Table of density, density of states near the Fermi level and mean nearest-neighbour distance for crystals that contain carbon

We ran PBE calculations in VASP 6.6.1 on 14 crystals that contain carbon, and the table shows the resulting density, density of states near the Fermi level and mean nearest-neighbour distance.

\begin{tabular}{lrrr}
\hline
crystal & density (g/cm³) & DOS within 0.2 eV of the Fermi level (states/eV per atom) & mean nearest-neighbour distance (Å) \\
\hline
TaC (WC type) & 13.782 & 0.839 & 2.2763 \\
Mn6GaInC2 (P4/mmm) & 7.660 & 0.766 & 2.0884 \\
Y3Ti3Al2C2 (P4mm) & 4.322 & 0.711 & 2.3618 \\
K2VCS (P-6m2) & 2.490 & 0.655 & 2.5808 \\
TiWCN (Pmm2) & 10.322 & 0.646 & 2.1616 \\
Sn2C (P-3m1) & 5.950 & 0.545 & 2.4126 \\
Hf3Al2Pb3C2 (P-4m2) & 9.140 & 0.497 & 2.4865 \\
TiAlWC (P6\_3mc) & 8.330 & 0.438 & 2.2812 \\
Ta2Nb2CN3 (Cm) & 11.384 & 0.334 & 2.1712 \\
Hf2Ti3C2N3 (R3m) & 8.728 & 0.277 & 2.1890 \\
GePb3C2 (I-4m2) & 8.372 & 0.249 & 2.4348 \\
Hf2Ti2C3N (R-3m) & 9.302 & 0.149 & 2.2223 \\
Si4Ge3SnC2 (Cm) & 4.510 & 0.117 & 2.1042 \\
Si2Ge3C (P3m1) & 4.209 & 0.081 & 2.2108 \\
\hline
\end{tabular}

The largest mean nearest-neighbour distance in the table belongs to K2VCS (2.5808 Å), and the smallest to Mn6GaInC2 (2.0884 Å). The density does not follow the mean nearest-neighbour distance in any recognisable pattern across this set. Although the mean nearest-neighbour distance of Hf2Ti2C3N (2.2223 Å) is almost equal to that of Si2Ge3C (2.2108 Å), the two crystals differ markedly in density: 9.302 g/cm³ against 4.209 g/cm³.

Measured volumes are usually slightly smaller than those from PBE, so the calculated densities tend to be slightly too low.